### Computed density and mean nearest-neighbour distance of selected crystals of two elements

Table contents: density and mean nearest-neighbour distance of 9 crystals of two elements, from mBEEF calculations performed with VASP. Mean atomic masses are derived from the formulae and do not result from the calculations.

```
crystal,structure,density (g/cm³),mean atomic mass (u),mean nearest-neighbour distance (Å)
YPb3,Cu3Au type,10.41,178,3.42
VW3,Fm-3m,16.86,151,2.68
WP,WC type,12.63,107,2.44
AuGe4,Ccce,8.81,97,2.60
GeSn,Pmma,5.48,96,2.60
CuAg,Pmmn,9.82,86,2.65
Al2Ru,Fddd,6.31,52,2.56
AlNi,CsCl type,6.12,43,2.47
MgO,rock salt,3.63,20,2.10
```

- VW3 has the highest density in the table (16.86 g/cm³), and MgO has the lowest density (3.63 g/cm³).
- A higher mean atomic mass is mostly accompanied by a higher density.
- Compared with Al2Ru, GeSn has a higher mean atomic mass (96 u against 52 u), while its density is lower (5.48 g/cm³ against 6.31 g/cm³).
- The volume per atom of GeSn (29.00 Å³) exceeds that of Al2Ru (13.59 Å³). Because density is mean atomic mass over volume per atom, this is why GeSn is less dense although its atoms are heavier.